The formation energy and volume per atom below are computed values. We got them with r2SCAN in VASP 6.6.1, for 13 crystals of space group I-4m2. The mean atomic mass is here for reference. It's fixed by the formula, not computed.

| crystal | formation energy (eV/atom) | mean atomic mass (u) | volume per atom (Å³) |
|---|---|---|---|
| HfTiCN | -1.5674 | 63.1 | 11.03 |
| MgGaCu2 | -0.0800 | 55.3 | 13.95 |
| TiTa2NbGe4 | -0.1536 | 99.1 | 17.78 |
| SrMnNiAs2 | -0.7917 | 70.2 | 19.83 |
| HfTiS4 | -1.5104 | 59.1 | 21.85 |
| Al3Ga2In2As7 | -0.4989 | 69.6 | 24.32 |
| AgSbTeSe | -0.0796 | 109.1 | 25.91 |
| MgCd4Se5 | -0.8945 | 86.9 | 28.34 |
| SnBi2Se4 | -0.3262 | 121.8 | 29.32 |
| Al3Ga2In2Sb7 | -0.2343 | 93.0 | 30.88 |
| GeSb2Te4 | 0.0097 | 118.1 | 31.80 |
| SnBi2Te4 | -0.1535 | 149.6 | 35.43 |
| CdHg4Te5 | -0.2631 | 155.3 | 35.54 |

Which crystal has the largest volume per atom? That's CdHg4Te5, at 35.54 Å³. The smallest belongs to HfTiCN, at 11.03 Å³. Put the volume per atom next to the mean atomic mass. Mostly, when one goes up, so does the other. Here's an exception. The volume per atom of Al3Ga2In2As7, 24.32 Å³, is larger than the 17.78 Å³ of TiTa2NbGe4. Even so, the mean atomic mass of Al3Ga2In2As7 is lower: 69.6 u, where TiTa2NbGe4 has 99.1 u. Split the table. The 3 crystals that contain titanium have a mean volume per atom of 16.89 Å³. The others have 27.53 Å³.